Collected here are 9 crystals of three elements together with their Poisson's ratio, estimated Vickers hardness, density and elastic constant C44, as calculated in SIESTA with WC.

| crystal | structure | Poisson's ratio | estimated Vickers hardness (GPa) | density (g/cm³) | C44 (GPa) |
|---|---|---|---|---|---|
| GaInN2 | P-4m2 | 0.3090 | 10 | 6.482 | 93 |
| In3SbP2 | I-4m2 | 0.3037 | 4 | 5.089 | 33 |
| In2AsP | P3m1 | 0.2996 | 4 | 5.136 | 23 |
| In4Sb3P | P-4m2 | 0.2968 | 3 | 5.463 | 28 |
| GaInP2 | P-4m2 | 0.2707 | 6 | 4.427 | 50 |
| Al2AsP | R3m | 0.2688 | 6 | 3.014 | 37 |
| Ga4Sb3P | P-43m | 0.2504 | 5 | 5.223 | 41 |
| Ga2AsP | P3m1 | 0.2452 | 7 | 4.680 | 38 |
| Ga4As3P | P-43m | 0.2420 | 7 | 4.920 | 56 |

Of the crystals in the table, GaInN2 has the highest elastic constant C44, at 93 GPa, while In2AsP has the lowest, at 23 GPa. The elastic constant C44 and the estimated Vickers hardness largely go together: a higher elastic constant C44 usually comes with a higher estimated Vickers hardness. One exception is GaInP2, which has a higher elastic constant C44 than Ga2AsP (50 GPa against 38 GPa) but a lower estimated Vickers hardness (6 GPa against 7 GPa). A mean elastic constant C44 of 56 GPa belongs to the 5 crystals that contain gallium, and one of 30 GPa to all the others.